**Table: shear modulus, transverse speed of sound and elastic constant C13 for crystals of two elements**

Runs with PET-MAD-S 1.6+D3(BJ) in UPET give the shear modulus, transverse speed of sound and elastic constant C13 of 6 crystals of two elements shown below. Unlike the other values, the mean atomic mass follows directly from the formula.

```
crystal  structure  shear modulus (GPa)  mean atomic mass (u)  transverse speed of sound (km/s)  C13 (GPa)
HgTe      wurtzite                 13.1                164.09                               1.3         27
MgTe      wurtzite                 12.4                 75.95                               1.8         25
TaN         I4_1md                245.5                 97.48                               4.0        100
TaP         I4_1md                104.0                105.96                               3.0        120
TaAs        I4_1md                 99.6                127.94                               2.8        101
ZnTe      wurtzite                 24.2                 96.49                               2.1         27
```

Sorting by shear modulus roughly sorts by elastic constant C13 too: the higher the shear modulus, the higher the elastic constant C13, on the whole. Exceptions exist, among them TaN and TaP. The shear modulus of TaN is higher (245.5 GPa versus 104.0 GPa), while its elastic constant C13 is lower (100 GPa versus 120 GPa). Down one group, the elastic constant C13 shows no steady trend: TaN 100 GPa, TaP 120 GPa, TaAs 101 GPa. Crystals that contain tellurium (3 in the table) average 26 GPa in elastic constant C13, against 107 GPa for the others. Of all entries, TaP has the highest elastic constant C13, 120 GPa, and MgTe the lowest, 25 GPa.